# Results for films that contain zirconium: mean nearest-neighbour distance and density of states near the Fermi level

Here we look at 14 films that contain zirconium. For each one the table gives mean nearest-neighbour distance and density of states near the Fermi level, calculated with PBEsol using Quantum ESPRESSO.

```
crystal         crystal structure                     film  mean nearest-neighbour distance (Å)  DOS within 0.2 eV of the Fermi level (states/eV per atom)
Zr3Cu2Rh(100)                Cmmm                    4.5 Å                                2.610                                                       1.33
ZrTiN2(11-20)               P-6m2                    9.1 Å                                2.080                                                       0.54
ZrTa2(100)                 I4/mmm                    6.7 Å                                2.760                                                       1.52
ZrHfC2(11-20)                R-3m                    6.6 Å                                2.164                                                       0.25
ZrHfSi2(010)               Pmc2_1                   10.5 Å                                2.552                                                       0.65
ZrHfMo2C4(010)               C2/m                    6.3 Å                                2.082                                                       0.53
Zr2Rh(101)                 I4/mcm                    6.3 Å                                2.660                                                       1.40
ZrHf2Ni3(010)                   –  15 Å, Zr at the surface                                2.602                                                       0.74
ZrHf3N4(010)                 C2/m                    4.8 Å                                2.192                                                       0.63
ZrWC2(11-20)                P-6m2                    7.6 Å                                2.111                                                       0.52
Zr2CN(11-20)                 R-3m                    4.9 Å                                2.234                                                       0.41
Zr4TaC5(110)               I4/mmm                    6.9 Å                                2.241                                                       0.16
LiZr(100)                  P4/nmm                    9.0 Å                                2.930                                                       0.88
ZrTiS2(110)                  P4mm                    4.9 Å                                2.469                                                       0.67
```

The mean nearest-neighbour distance and the density of states near the Fermi level tend to move together. A crystal with a larger mean nearest-neighbour distance usually has a higher density of states near the Fermi level as well. Zr4TaC5(110) and ZrTiN2(11-20) go against this tendency. Zr4TaC5(110) has the larger mean nearest-neighbour distance of the two (2.241 Å and 2.080 Å), but its density of states near the Fermi level of 0.16 states/eV per atom is lower than that of ZrTiN2(11-20), which is 0.54 states/eV per atom. Of the crystals in the table, 5 contain carbon. These have a mean density of states near the Fermi level of 0.37 states/eV per atom. The other crystals have a mean of 0.93 states/eV per atom.